Here are 9 crystals of space group P4/mmm that contain palladium with their density of states near the Fermi level and net spin moment per atom, calculated with revTPSS using VASP 6.6.1. For the geometries, I used structures relaxed with PBEsol. Only the mean atomic mass is not a result of the calculations, since it follows from the formula.

| crystal | DOS within 0.2 eV of the Fermi level (states/eV per atom) | net moment per atom (μB) | mean atomic mass (u) |
|---|---|---|---|
| FePdPt2 | 0.9 | 1.123 | 138.1 |
| MnFePd6 | 0.7 | 1.129 | 93.7 |
| TiCu2Pd | 1.2 | 0.333 | 70.3 |
| FeCo2Pd | 0.8 | 1.641 | 70.0 |
| FeNi2Pd | 0.7 | 1.178 | 69.9 |
| Fe2CoPd | 0.6 | 1.944 | 69.3 |
| Fe2NiPd | 0.6 | 1.647 | 69.2 |
| Mn5Co4Pd | 0.7 | 2.116 | 61.7 |
| AlNi6Pd | 1.2 | 0.310 | 60.7 |

Broadly speaking, a crystal with a higher density of states near the Fermi level has a smaller net spin moment per atom, but the pattern is not strict. FeCo2Pd doesn't follow this. Its density of states near the Fermi level is higher than that of MnFePd6 (0.8 states/eV per atom against 0.7 states/eV per atom), yet its net spin moment per atom, 1.641 μB, is larger than the 1.129 μB of MnFePd6. Taking the 3 crystals that contain cobalt, the mean net spin moment per atom is 1.900 μB, against 0.953 μB for the rest. Looking at net spin moment per atom, Mn5Co4Pd comes out highest at 2.116 μB and AlNi6Pd lowest at 0.310 μB.